I calculated the volume per atom, maximum zone-centre phonon frequency without LO shift and bulk modulus of 12 crystals that contain silicon with SevenNet-0, using SevenNet, and put the results in the table below. I didn't compute the mean atomic mass. It is simply worked out from the formula.

```
crystal           volume per atom (Å³)  max. phonon at Γ, no LO shift (cm⁻¹)  mean atomic mass (u)  bulk modulus (GPa)
Si4Ge5Sn (Cm)                     23.1                                335.10                  59.4                64.7
ZrTiW2Si4 (Pmm2)                  15.8                                434.66                  77.4               178.3
SiO2 (P4_12_12)                   15.4                               1167.54                  20.0                16.5
PtIrSi2 (P2_1/m)                  15.0                                321.88                 110.9               149.0
MoSiGe (Cmcm)                     14.6                                330.02                  65.6               163.3
TiCoNiSi6 (P3m1)                  14.2                                419.01                  37.1               156.3
NiPtRu2Si4 (Pm)                   13.8                                356.55                  71.0               160.7
WMoSi4 (Imma)                     13.7                                359.22                  65.4               212.5
W2MoSi6 (C222)                    13.6                                325.96                  70.2               207.2
Hf2SiN4 (Cc)                      11.8                                850.56                  63.0               168.9
Co3IrSi4 (R3)                     11.7                                400.10                  60.2               205.1
Si7GeC8 (R3m)                     10.7                                839.15                  22.8               203.3
```

WMoSi4 has the highest bulk modulus in the table at 212.5 GPa, and SiO2 has the lowest bulk modulus at 16.5 GPa. Crystals with a higher bulk modulus mostly have a smaller volume per atom, though not in every case. One case that doesn't fit is ZrTiW2Si4 compared with TiCoNiSi6. The bulk modulus of ZrTiW2Si4 is 178.3 GPa and that of TiCoNiSi6 is 156.3 GPa, but the volume per atom of ZrTiW2Si4 (15.8 Å³) is larger than the 14.2 Å³ of TiCoNiSi6. Taking only the 3 crystals that contain tungsten, the average bulk modulus is 199.3 GPa. The remaining crystals average 143.1 GPa.